## Computed band gap and effective electron mass of selected single layers

The calculations used r2SCAN+D4 as implemented in VASP 6.6.1. They were carried out for 10 single layers. The table gives the resulting band gap and effective electron mass. The geometries come from a prior relaxation with r2SCAN+D3(BJ).

```
crystal    band gap (eV)  electron mass (mₑ)
MgCdH4O4            3.21                0.55
CdI2                2.90                0.47
CdCl2               4.70                0.47
Cd3Br4Cl2           4.12                0.41
Ga4Se3S             2.55                0.28
InSbS               2.16                0.27
GaIn3Se3S           1.92                0.23
Sb4Te3Se3           0.78                0.12
BiSbTeSe2           1.14                0.11
Bi3SbTe6            1.14                0.11
```

- Where the band gap is larger, the effective electron mass is mostly larger too.
- An exception appears with CdCl2 and MgCdH4O4. With 4.70 eV, CdCl2 has the larger band gap, while MgCdH4O4 has 3.21 eV. The effective electron mass of CdCl2, 0.47 mₑ, is smaller than the 0.55 mₑ of MgCdH4O4.
- The 4 crystals that contain cadmium have a mean band gap of 3.73 eV. The others have a mean of 1.61 eV.